Calculations with r2SCAN0 in VASP supply the band gaps of the 15 crystals that contain phosphorus gathered in the following table. Before these calculations, the structures were relaxed with another method, PBEsol. As for the mean atomic mass, it follows from the formula and involves no calculation.

| crystal | band gap (eV) | mean atomic mass (u) |
|---|---|---|
| NbP (I4_1md) | 0.0 | 61.94 |
| In3SbAsP (P3m1) | 0.8 | 95.35 |
| In2AsP (Pm) | 1.8 | 83.88 |
| In3AsP2 (P3m1) | 1.9 | 80.22 |
| K2ZnCdP2 (P-6m2) | 2.0 | 52.99 |
| In6AsP5 (Cm) | 2.3 | 76.56 |
| Li4PCl (R-3m) | 2.4 | 15.70 |
| Ga3In3AsP5 (Cm) | 2.4 | 65.29 |
| Mg3P2 (P-3m1) | 2.8 | 26.97 |
| Ga2InP3 (P3m1) | 2.9 | 57.86 |
| Al3InP4 (Amm2) | 2.9 | 39.96 |
| Al2AsP (R3m) | 2.9 | 39.96 |
| Li3P (Fm-3m) | 3.2 | 12.95 |
| KMgP (P4/nmm) | 3.6 | 31.46 |
| AgPO3 (R3m) | 4.0 | 37.37 |

Where the mean atomic mass is higher, the band gap is usually smaller. An exception appears with Ga2InP3 and Li4PCl. Although Ga2InP3 has the higher mean atomic mass (57.86 u against 15.70 u), its band gap of 2.9 eV is larger than the 2.4 eV of Li4PCl.

A further exception is found for In3AsP2 and NbP. In3AsP2 has the higher mean atomic mass (80.22 u against 61.94 u), yet its band gap of 1.9 eV is larger than the 0.0 eV of NbP. The band gap ranges from 0.0 eV for NbP to 4.0 eV for AgPO3.